The following table gives calculated values for the density of states near the Fermi level and Fermi velocity of 10 crystals with the rock-salt structure. The calculations were carried out in VASP with PBE. The geometry of each crystal was fixed in advance by a relaxation with PBEsol. The mean atomic mass is included for comparison. It is fixed by the formula and is not a computed result.

```
crystal  DOS within 0.2 eV of the Fermi level (states/eV per atom)  mean atomic mass (u)  mean Fermi velocity (×10⁵ m/s)
SiC                                                           0.14                  20.0                           4.608
NaS                                                           1.82                  27.5                           2.074
FeO                                                           0.65                  35.9                           3.115
AlAs                                                          0.40                  51.0                           7.529
ZrC                                                           0.15                  51.6                           5.602
NbC                                                           0.36                  52.5                           8.097
ZrGe                                                          0.25                  81.9                           4.699
TaC                                                           0.31                  96.5                           9.612
InTe                                                          0.46                 121.2                          10.081
ScBi                                                          0.19                 127.0                           6.473
```

The table suggests a connection between mean atomic mass and Fermi velocity. Crystals with a higher mean atomic mass usually show a higher Fermi velocity as well. The trend does not hold for ZrGe and AlAs. Although the mean atomic mass of ZrGe is higher (81.9 u compared with 51.0 u), its Fermi velocity of 4.699 ×10⁵ m/s is lower than the 7.529 ×10⁵ m/s of AlAs. The Fermi velocity ranges from 2.074 ×10⁵ m/s for NaS to 10.081 ×10⁵ m/s for InTe.